This table lists 12 crystals of two elements. For each one it gives the elastic constant C12, shear modulus and elastic constant C11. All values were calculated with rev-vdW-DF2 in Quantum ESPRESSO.

```
crystal  structure  C12 (GPa)  shear modulus (GPa)  C11 (GPa)
BN             R3m     201.08                 96.8     893.94
GaP          P-6m2      83.87                 23.2     189.25
BSb          P-6m2      80.23                 29.5     241.18
HgCl        I4/mmm      17.59                  7.5      19.82
WSe2      P6_3/mmc      38.30                 37.2     191.25
AuI       P4_2/ncm       9.16                  6.8      26.09
PBr3          P6_3       3.47                  4.5      14.43
PCl3          P6_3       4.01                  3.8      12.23
ZnO       P4_2/mnm     101.93                 31.5     145.38
SiSe2        I-42d       0.02                 16.4      47.85
HgO         P3_221      20.02                 13.2      47.86
HC           P-3m1      42.69                 66.1     542.35
```

For the shear modulus, the two ends are BN at 96.8 GPa and PCl3 at 3.8 GPa. Now compare the shear modulus with the elastic constant C11. A higher shear modulus mostly comes with a higher elastic constant C11. The trend isn't perfect. Compare HgCl with AuI. Shear modulus: 7.5 GPa and 6.8 GPa. Elastic constant C11: 19.82 GPa and 26.09 GPa. So HgCl has the higher shear modulus, but its elastic constant C11 is lower.